# Maximum atomic spin moment and maximum gap near the Fermi level of point defects in crystals that contain oxygen

The maximum atomic spin moment and maximum gap near the Fermi level shown for these 7 point defects in crystals that contain oxygen come from SCAN calculations run in VASP. Structural relaxation preceded these calculations and used LDA.

| crystal | crystal structure | defect | max. spin moment of an atom (μB) | max. gap near the Fermi level (eV) |
|---|---|---|---|---|
| YClO | P4/nmm | Y vacancy, cell of 23 atoms | 0.5 | 4.31 |
| ZrHf3O8 | Pmm2 | V-doped, cell of 24 atoms | 1.0 | 1.71 |
| Li2TaNbO6 | R3 | Nb vacancy, cell of 39 atoms | 0.9 | 1.87 |
| BaTiO3 | cubic perovskite | 25% V | 0.8 | 1.61 |
| Al2O3 | C2/m | Al vacancy (6-fold site), cell of 29 atoms | 0.5 | 5.32 |
| ZnCdO2 | P-4m2 | F interstitial, cell of 33 atoms | 0.3 | 0.27 |
| RbLiO | P6_3/mmc | Ni-doped, cell of 24 atoms | 0.9 | 1.12 |

The maximum gap near the Fermi level ranges from 0.27 eV for the F interstitial in ZnCdO2 to 5.32 eV for the Al vacancy in Al2O3. No clear link between the maximum atomic spin moment and the maximum gap near the Fermi level appears in these data.